For 17 crystals that contain hafnium I calculated the volume per atom, minimum optical phonon frequency and maximum zone-centre phonon frequency without LO shift with MACE-MPA-0, running the calculations in MACE. The results are in the table that follows.

| crystal | volume per atom (Å³) | min. optical phonon at Γ (cm⁻¹) | max. phonon at Γ, no LO shift (cm⁻¹) |
|---|---|---|---|
| ZrHfSi2O8 (I-4m2) | 11.177 | 148 | 959.5 |
| Sr7CaHf8O24 (Pm-3m) | 14.147 | -176 | 835.8 |
| HfSiSn2O8 (Cmmm) | 11.373 | 115 | 786.4 |
| Ba3HfTi2O9 (Pmm2) | 13.948 | -220 | 731.4 |
| ZrHfSn2O8 (P2) | 12.487 | 108 | 713.5 |
| HfSi3Ge2C2 (Cm) | 14.933 | 66 | 696.6 |
| Hf2Nb2MoC5 (R-3m) | 11.681 | -61 | 675.4 |
| HfTiO4 (P-4m2) | 10.711 | -125 | 670.9 |
| ZrHfN2O (I4mm) | 17.837 | 130 | 656.0 |
| ZrHf2TaO8 (Amm2) | 11.226 | -87 | 652.4 |
| HfTaNbC3 (P3m1) | 11.637 | 105 | 637.4 |
| Hf2Pt3Rh3B2 (P4mm) | 14.961 | -36 | 626.7 |
| HfTiTa2O8 (C222) | 13.066 | 19 | 605.5 |
| Zr2HfTiN4 (Pmm2) | 11.506 | 104 | 522.1 |
| HfVN2 (P4/mmm) | 10.483 | 86 | 464.4 |
| ZrHfTi2S8 (P422) | 19.679 | -93 | 331.5 |
| HfV (WC type) | 18.047 | -31 | 96.5 |

The volume per atom ranges from 10.483 Å³ for HfVN2 to 19.679 Å³ for ZrHfTi2S8. The volume per atom and the maximum zone-centre phonon frequency without LO shift do not appear to be related in any clear way here. The volume per atom of ZrHfN2O (17.837 Å³) is close to that of HfV (18.047 Å³). Their maximum zone-centre phonon frequencies without LO shift, however, differ clearly, at 656.0 cm⁻¹ and 96.5 cm⁻¹. In the table below I list a negative frequency wherever the calculation gave an imaginary one. An imaginary frequency means that the structure is not stable in this form.